### Computed density, maximum atomic spin moment and mean nearest-neighbour distance in crystals of space group R-3m

For this exercise I calculated the density, maximum atomic spin moment and mean nearest-neighbour distance of 10 crystals of space group R-3m with PBEsol, running VASP 6.6.1, and collected the results in the table below. Unlike the other columns, the mean atomic mass needs no calculation beyond the formula.

```
crystal,density (g/cm³),max. spin moment of an atom (μB),mean atomic mass (u),mean nearest-neighbour distance (Å)
Co3Ir2,15.34,1.63,112.25,2.50
Fe3Mo3Sn2,9.84,2.25,86.60,2.59
CoNi2Cu,9.40,1.67,59.97,2.44
CsNiCl3,4.01,1.38,59.59,2.61
Mn3Fe2Co3,8.69,2.39,56.66,2.41
Fe2Ni2AsP,7.64,0.63,55.83,2.25
Fe6Si,8.02,2.25,51.88,2.39
Li4NbCo3O8,4.95,2.67,26.59,2.02
LiCuO2,4.97,0.86,25.62,2.02
Li2VMn3O8,4.45,2.49,25.54,1.93
```

No crystal in the table has a mean nearest-neighbour distance above that of CsNiCl3 (2.61 Å) or below that of Li2VMn3O8 (1.93 Å). As a rule, where the mean atomic mass is higher, the mean nearest-neighbour distance is larger too. There are exceptions, such as Co3Ir2 and CsNiCl3: Co3Ir2 has the higher mean atomic mass (112.25 u against 59.59 u), yet its mean nearest-neighbour distance is smaller (2.50 Å against 2.61 Å).